Maximum atomic spin moment and gap between filled and empty levels in point defects in crystals that contain zirconium

This table reports calculated maximum atomic spin moment and gap between filled and empty levels for 10 point defects in crystals that contain zirconium. The calculations used PBEsol in CP2K.

| crystal | crystal structure | defect | max. spin moment of an atom (μB) | gap between filled and empty levels (eV) |
|---|---|---|---|---|
| ZrSiGeSnO8 | Pm | 12.5% N | 1.0 | 0.8 |
| ZrTiSi2O8 | Pm | 6.25% N | 0.9 | 0.8 |
| ZrHfSe4 | I-4m2 | Hf vacancy, cell of 29 atoms | 0.0 | 0.0 |
| ZrO2 | P4_2/nmc | Y-doped, cell of 24 atoms | 0.1 | 0.0 |
| Sr2ZrHfO6 | I4/m | N-doped, cell of 40 atoms | 0.8 | 0.0 |
| ZrHfO4 | P-4m2 | Hf vacancy, cell of 23 atoms | 0.7 | 0.2 |
| Rb2Zr3OF12 | R-3m | Rb interstitial, cell of 37 atoms | 0.2 | 0.0 |
| Sr2ZrTiO6 | I4/m | 16.7% N | 0.8 | 0.0 |
| Zr3Se2S4 | – | Se vacancy, sheet, cell of 26 atoms | 0.0 | 0.0 |
| ZrSiO4 | I4_1/a | V-doped, cell of 24 atoms | 1.1 | 0.6 |

The mean maximum atomic spin moment is 1.0 μB among the 3 crystals that contain silicon and 0.4 μB among the remainder. In most cases, the maximum atomic spin moment is larger where the gap between filled and empty levels is larger. The tendency does not hold for ZrTiSi2O8 with 6.25% N relative to V-doped ZrSiO4: with 0.8 eV against 0.6 eV, ZrTiSi2O8 with 6.25% N has the larger gap between filled and empty levels, but its maximum atomic spin moment of 0.9 μB is smaller than that of V-doped ZrSiO4, 1.1 μB.